The table below lists the substitution energy, density of states near the Fermi level and change in volume per atom of 15 strontium-doped crystals, which I calculated with PBEsol in the unnamed plane-wave code.

```
crystal   crystal structure                      defect  substitution energy (eV)  DOS within 0.4 eV of the Fermi level (states/eV per atom)  change in volume (%)
ThSc3As4              Pm-3m  Sr-doped, cell of 32 atoms                      0.92                                                      0.218                  0.01
ThCu2Si2             I4/mmm  Sr-doped, cell of 25 atoms                      0.87                                                      0.268                  0.56
BaNb4O6              P4/mmm  Sr-doped, cell of 44 atoms                      0.32                                                      0.270                 -0.51
CaCu2O3                Pmmn  Sr-doped, cell of 48 atoms                      0.35                                                      0.275                  1.41
BaPtSi3                I4mm  Sr-doped, cell of 25 atoms                     -0.11                                                      0.315                 -1.03
RbIn2Au4             I4/mcm  Sr-doped, cell of 28 atoms                     -1.25                                                      0.344                 -0.79
MoN                P6_3/mmc  Sr-doped, cell of 32 atoms                      1.85                                                      0.389                  2.84
WN                  WC type  Sr-doped, cell of 36 atoms                     -0.15                                                      0.398                  3.13
Ba5Ga5Sn              P-6m2  Sr-doped, cell of 33 atoms                      0.12                                                      0.438                 -0.61
CaAl2Ni3             P6/mmm  Sr-doped, cell of 36 atoms                      0.48                                                      0.455                  0.88
LaSi2              I4_1/amd  Sr-doped, cell of 30 atoms                      0.91                                                      0.475                  0.44
KHg2                   Imma  Sr-doped, cell of 24 atoms                     -0.69                                                      0.497                 -1.71
CaPd5                P6/mmm  Sr-doped, cell of 36 atoms                      0.00                                                      0.821                  0.56
Ac2ZnPb             Heusler  Sr-doped, cell of 32 atoms                     -0.10                                                      0.879                 -0.07
La                      fcc  Sr-doped, cell of 36 atoms                      0.39                                                      1.571                  0.84
```

Within this set, the substitution energy and the density of states near the Fermi level vary without any evident connection.

All defects considered here are neutral. I give their energies for atoms exchanged with the pure elements.